The table lists the mean nearest-neighbour distance and density of states near the Fermi level of 7 films that contain hafnium, which we calculate with PBEsol in GPAW.

| crystal | crystal structure | film | mean nearest-neighbour distance (Å) | DOS within 0.2 eV of the Fermi level (states/eV per atom) |
|---|---|---|---|---|
| Hf2Al3(100) | Fdd2 | 4.7 Å | 2.80 | 0.82 |
| HfNb2B6(11-20) | – | 9 Å, Hf at the surface | 1.98 | 0.14 |
| Hf2NbN3(001) | Immm | 19.0 Å | 2.20 | 0.42 |
| HfTa2C3(110) | – | 9 Å, Hf at the surface | 2.18 | 0.38 |
| HfIr3(111) | – | 9 Å, Hf at the surface | 2.72 | 1.07 |
| NaHfGa8(010) | C2/m | 6.7 Å | 2.68 | 0.47 |
| Hf4NiP(101) | P4/mcc | 4.0 Å | 2.59 | 0.94 |

Hf2Al3(100) has the largest mean nearest-neighbour distance in the table, 2.80 Å, and HfNb2B6(11-20) has the smallest mean nearest-neighbour distance, 1.98 Å. Sorting the rows by mean nearest-neighbour distance shows that the density of states near the Fermi level mostly grows along with it, so a larger mean nearest-neighbour distance tends to mean a higher density of states near the Fermi level. Hf2Al3(100) and HfIr3(111) go against this tendency. The mean nearest-neighbour distance of Hf2Al3(100) is larger (2.80 Å against 2.72 Å), yet its density of states near the Fermi level is lower (0.82 states/eV per atom against 1.07 states/eV per atom).